Density and volume per atom of crystals of three elements

Using SIESTA 5.4.2 with PBEsol+D3, the density and volume per atom were calculated for 17 crystals of three elements. The table below shows what came out. The column with the mean atomic mass is different from the others, because it depends only on the formula and not on any calculation.

| crystal | density (g/cm³) | volume per atom (Å³) | mean atomic mass (u) |
|---|---|---|---|
| Cd2PCl (P3m1) | 4.6 | 26.185 | 72.81 |
| AlCuO2 (P6_3/mmc) | 5.2 | 9.789 | 30.63 |
| Mg2CdS3 (Cmc2_1) | 3.1 | 23.154 | 42.87 |
| GaAgO2 (P6_3/mmc) | 7.3 | 11.881 | 52.40 |
| Ga3AlAs4 (Cm) | 4.9 | 22.836 | 66.98 |
| ZnSnP2 (I-42d) | 4.6 | 22.094 | 61.51 |
| Mg2SeS (P3m1) | 2.7 | 24.259 | 39.91 |
| Si4PbC5 (R3m) | 5.3 | 11.803 | 37.96 |
| AlCuSe2 (R-3m) | 4.8 | 21.403 | 62.12 |
| Ca3SiO (Imma) | 2.7 | 19.934 | 32.86 |
| SrCd2P2 (P-3m1) | 5.5 | 22.605 | 74.88 |
| Li4NF (I4_1/a) | 1.8 | 9.546 | 10.13 |
| ZnAl2Se4 (I-4) | 4.5 | 22.885 | 62.18 |
| ZnCdTe2 (P3m1) | 5.8 | 30.924 | 108.25 |
| GaTlSe2 (I4/mcm) | 7.1 | 25.119 | 108.01 |
| CdZnS2 (P3m1) | 4.6 | 21.707 | 60.48 |
| Sb4SeS5 (Cm) | 5.1 | 23.565 | 72.63 |

Of all the crystals in the table, ZnCdTe2 has the largest volume per atom, at 30.924 Å³, and Li4NF has the smallest volume per atom, at 9.546 Å³. There is a tendency in the table: where the mean atomic mass is higher, the volume per atom is usually larger as well. It is a tendency, not a strict law, so some crystals may not follow it.

AlCuSe2 does not follow this pattern. Its mean atomic mass of 62.12 u is higher than the 39.91 u of Mg2SeS, yet its volume per atom, 21.403 Å³, is smaller than that of Mg2SeS (24.259 Å³). We can split the table into two groups. The 3 crystals that contain oxygen have an average volume per atom of 13.868 Å³, and the other crystals average 22.006 Å³.